Calculated with rev-vdW-DF2 in CP2K 2026.2, the density of states near the Fermi level and volume per atom of 8 crystals that contain bismuth are collected in the table below.

```
crystal,structure,DOS within 0.2 eV of the Fermi level (states/eV per atom),volume per atom (Å³)
LiMgBi,P4/nmm,0.24,23.73
LuPtBi,half-Heusler,0.08,24.70
InCuSnBi,P3m1,0.52,26.43
AuBiS2,P3m1,0.27,27.03
ScBi,rock salt,0.20,27.58
AuBiSe2,P3m1,0.27,29.92
LuBi,rock salt,0.15,29.98
AuBiTe2,P3m1,0.28,37.43
```

The highest density of states near the Fermi level in the table belongs to InCuSnBi, at 0.52 states/eV per atom, and the lowest to LuPtBi, at 0.08 states/eV per atom. No clear link between the density of states near the Fermi level and the volume per atom appears in these data.